For 17 crystals of three elements, we calculate the band gap on the k-point mesh and maximum atomic spin moment with r2SCAN, running the calculations in VASP, and collect the results in the table below. The structures come from an earlier relaxation with PBE+U. Gaps under 0.1 eV are given as zero.

| crystal | structure | gap on the k-point mesh (eV) | max. spin moment of an atom (μB) |
|---|---|---|---|
| RbMnO2 | P1 | 2.31 | 3.67 |
| FeCu4F7 | F-43m | 0.60 | 4.12 |
| CsNi4F13 | I-4 | 1.36 | 2.10 |
| Cr3SbF12 | Im-3m | 1.17 | 2.88 |
| LiV7O12 | C2/m | 0.00 | 1.89 |
| Cr2IrO6 | P4_2/mnm | 0.00 | 2.54 |
| CaMn2F10 | C2 | 1.22 | 2.75 |
| Fe3PF12 | I4/mmm | 0.00 | 4.04 |
| Rb2Mn8O17 | C2/m | 0.00 | 3.04 |
| Mn11ZnO16 | C2 | 0.96 | 4.43 |
| Na2Mn2O3 | P4_32_12 | 0.95 | 4.36 |
| Ga2FeO4 | Imma | 0.00 | 3.63 |
| Mn6MoO12 | R-3 | 0.00 | 3.84 |
| K2MnO2 | Ibam | 1.28 | 4.31 |
| Rb5FeO4 | Pmn2_1 | 1.46 | 3.92 |
| CoSnO3 | R-3 | 0.76 | 2.70 |
| MnFe2F9 | C2/m | 0.42 | 4.32 |

This set of crystals reveals no clear connection between the maximum atomic spin moment and the band gap on the k-point mesh. Similar maximum atomic spin moments do not guarantee similar band gaps on the k-point mesh. RbMnO2 has 3.67 μB and 2.31 eV, while Ga2FeO4 has 3.63 μB and 0.00 eV.